Calculated elastic constant C12, elastic constant C13 and elastic constant C33 for crystals of three elements

This table holds elastic constant C12, elastic constant C13 and elastic constant C33 of 11 crystals of three elements. Each value is a PBEsol result from the unnamed code.

| crystal | C12 (GPa) | C13 (GPa) | C33 (GPa) |
|---|---|---|---|
| Co2AgMo (P4/mmm) | 167 | 212 | 298 |
| NbVSi (P3m1) | 130 | 153 | 232 |
| Ti4NbRu5 (P4/m) | 179 | 141 | 435 |
| V2AlN (P6_3/mmc) | 70 | 128 | 358 |
| CdRe3Ge2 (P6/mmm) | 159 | 107 | 321 |
| YGaPt2 (P6_3/mmc) | 144 | 98 | 209 |
| CuBiO2 (R-3m) | 71 | 97 | 201 |
| ScAl3C3 (P-6m2) | 151 | 50 | 228 |
| CdGeAs2 (I-42d) | 48 | 49 | 80 |
| AlGa3Sb4 (P-4m2) | 21 | 38 | 81 |
| Tl2TeS4 (I4/m) | -4 | 6 | 69 |

Co2AgMo has the highest elastic constant C13 in the table, 212 GPa. Tl2TeS4 has the lowest, 6 GPa. As a rule, where the elastic constant C33 is higher, the elastic constant C13 is higher too. The tendency does not always hold. For Ti4NbRu5, the elastic constant C33 is higher than for Co2AgMo (435 GPa against 298 GPa), and still its elastic constant C13 is lower (141 GPa against 212 GPa).